The following 14 crystals of space group P4/mmm were calculated with PBEsol. The program was the unnamed code. The table shows their density of states near the Fermi level, maximum zone-centre phonon frequency without LO shift and formation energy.

```
crystal    DOS within 0.2 eV of the Fermi level (states/eV per atom)  max. phonon at Γ, no LO shift (cm⁻¹)  formation energy (eV/atom)
NiCu2Pt                                                          1.3                                254.28                     -0.0587
TiTa3Ru2                                                         0.7                                281.23                     -0.2702
TiAlCu2                                                          0.6                                289.44                     -0.2071
Al7Cd                                                            0.4                                303.67                      0.0608
AlCo2Ag                                                          1.2                                304.71                      0.0487
Al4Ni5Cu                                                         0.5                                369.14                     -0.5489
Al2GaCo3                                                         0.6                                399.71                     -0.5267
LaCd2Ru2B                                                        0.7                                451.74                     -0.1353
Zr2TiTaN4                                                        0.4                                571.79                     -1.6783
HfTiCO                                                           0.4                                582.27                     -1.7293
ZrNbPb2O6                                                        0.4                                676.23                     -2.2517
KSrTi2O6                                                         0.4                                729.77                     -2.7994
TiAlBi2O6                                                        0.3                                741.92                     -2.0687
LuAl2InO6                                                        0.1                                833.75                     -2.5384
```

Among these crystals, the formation energy of Al7Cd is highest, namely 0.0608 eV/atom. That of KSrTi2O6 is lowest, namely -2.7994 eV/atom. An inverse trend is visible. Crystals with a higher maximum zone-centre phonon frequency without LO shift mostly show a lower formation energy. Compare AlCo2Ag and TiTa3Ru2. The maximum zone-centre phonon frequency without LO shift of AlCo2Ag is higher, at 304.71 cm⁻¹ against 281.23 cm⁻¹. Yet its formation energy is higher: 0.0487 eV/atom against -0.2702 eV/atom. Consider the 5 crystals that contain oxygen. Their mean formation energy is -2.2775 eV/atom. The remaining crystals average -0.3684 eV/atom.